# Crystals that contain lead: bulk modulus and Debye temperature

The table below lists the bulk modulus and Debye temperature of 14 crystals that contain lead, calculated with PBEsol in VASP.

| crystal | bulk modulus (GPa) | elastic Debye temperature (K) |
|---|---|---|
| CdPbP2 (P-4m2) | 57.03 | 220.69 |
| SnPb4Te3S2 (R-3m) | 50.71 | 205.72 |
| BaPbO2 (R-3m) | 44.41 | 178.85 |
| SnPbO3 (cubic perovskite) | 162.86 | 426.76 |
| Ca3PbS4 (Pm-3m) | 61.33 | 350.15 |
| Sr3PbTe4 (Pm-3m) | 37.21 | 193.10 |
| SrPb (P4/mmm) | 32.91 | 170.90 |
| Cd3PbSe2S2 (I4/mmm) | 69.89 | 249.92 |
| Ga2PbH2 (P-3m1) | 53.27 | 243.97 |
| TiSnPb2O6 (P4mm) | 122.24 | 355.94 |
| TaAlPb2O6 (Fm-3m) | 188.45 | 454.29 |
| Sn4PbTe4Se (I4/mmm) | 48.11 | 212.06 |
| MgPbS2 (P4/mmm) | 64.95 | 306.32 |
| CdPbP2 (I-42d) | 56.99 | 228.62 |

Crystals with a higher bulk modulus tend to have a higher Debye temperature as well, although the relation is not strict. CdPbP2 (P-4m2) departs from this tendency: its bulk modulus is higher than that of Ga2PbH2 (57.03 GPa against 53.27 GPa), yet its Debye temperature is lower (220.69 K against 243.97 K).